### Table of calculated defect formation energy and density of states near the Fermi level for point defects in crystals that contain indium

Calculations with LDA in Quantum ESPRESSO were carried out for 7 point defects in crystals that contain indium. The table gives the resulting defect formation energy and density of states near the Fermi level.

```
crystal,crystal structure,defect,defect formation energy (eV),DOS within 0.4 eV of the Fermi level (states/eV per atom)
LiInO,Cmmm,"Li vacancy, −0.8% biaxial strain in the (110) plane, cell of 23 atoms",3.15,0.196
Al3InC3,P-6m2,"Al vacancy (4-fold site), cell of 27 atoms",2.43,0.227
AlInSbN,R3m,"F interstitial, cell of 29 atoms",-3.58,0.236
InAgAu3,P3m1,"In-on-Au antisite (next to 3 Ag, 6 Au and 2 In), cell of 30 atoms",-0.12,0.324
In3Sb,Cu3Au type,"O interstitial, cell of 33 atoms",-2.41,0.454
In2Bi,P6_3/mmc,"In vacancy (11-fold site), cell of 35 atoms",0.50,0.461
Ti4AlInC2,P-6m2,"In vacancy, cell of 31 atoms",2.54,0.490
```

No clear relation between the density of states near the Fermi level and the defect formation energy can be seen in this table. The O interstitial in In3Sb and the In vacancy in In2Bi differ little in density of states near the Fermi level, with 0.454 states/eV per atom and 0.461 states/eV per atom respectively, but considerably in defect formation energy, with -2.41 eV and 0.50 eV.

Energies are reported for neutral defects, taking the pure elements as the reservoirs for exchanged atoms.